# Films that contain silver: surface energy and work function

Below are surface energy and work function of 9 films that contain silver. All values come from PBE calculations in CP2K 2026.2.

```
crystal            crystal structure    film  surface energy (J/m²)  work function (eV)
ScAg(110)                  CsCl type  12.0 Å                    1.1                 3.6
LaAl3Ag(100)                    I4mm  10.9 Å                    1.1                 3.9
AlCuAg(100)                     I4mm  11.0 Å                    1.2                 4.2
InAg3(111)                Cu3Au type   7.3 Å                    0.6                 4.3
Cd2AgAuSb2(11-20)                R3m   9.4 Å                    0.4                 4.3
Ag3Au(11-20)                    R-3m   5.9 Å                    0.9                 4.4
NiCuAgSn(100)                 Pmn2_1   8.9 Å                    0.8                 4.4
Al2AgPd(110)                 Heusler   4.4 Å                    0.8                 4.6
AgSe(110)                zinc blende   8.4 Å                    0.3                 5.7
```

- The work function and the surface energy largely run against each other: a larger work function usually comes with a lower surface energy.
- Against this tendency, Al2AgPd(110) has a larger work function than Cd2AgAuSb2(11-20) (4.6 eV against 4.3 eV) and still a higher surface energy (0.8 J/m² against 0.4 J/m²).
- Of the crystals listed, 3 contain aluminium. Their mean surface energy is 1.0 J/m², compared with 0.7 J/m² for the others.